### Computed volume per atom, formation energy and density for a set of crystals of space group Cmcm

Listed below are 14 crystals of space group Cmcm with their volume per atom, formation energy and density, calculated in Quantum ESPRESSO 7.5 at the PBEsol level.

```
crystal    volume per atom (Å³)  formation energy (eV/atom)  density (g/cm³)
SrCaTi2O6                11.427                     -3.2641             4.64
Al2SiO5                   9.315                     -2.9457             3.61
Al2O3                     8.140                     -2.8574             4.16
TiPO4                    10.629                     -2.6055             3.72
TaAgO3                   16.887                     -1.9025             6.62
WMoO5                    17.608                     -1.8967             4.85
Nb3N5                    12.642                     -1.0117             5.73
ScGe                     18.551                     -0.9105             5.26
CsCuS2                   33.665                     -0.6141             3.21
CuAgO                    13.194                     -0.2362             7.86
YVAl6                    16.644                     -0.2240             3.76
NaH2IO2                  14.263                     -0.2210             3.57
InSb                     26.965                     -0.0204             7.28
CuAuTe                   21.528                      0.1480             9.98
```

CsCuS2 shows the largest volume per atom in the table, 33.665 Å³. The smallest volume per atom, 8.140 Å³, belongs to Al2O3. Across the table, the volume per atom mostly increases with the formation energy. The tendency does not hold for CuAgO compared with WMoO5. Although the formation energy of CuAgO is higher, at -0.2362 eV/atom against -1.8967 eV/atom, its volume per atom of 13.194 Å³ is smaller than the 17.608 Å³ of WMoO5.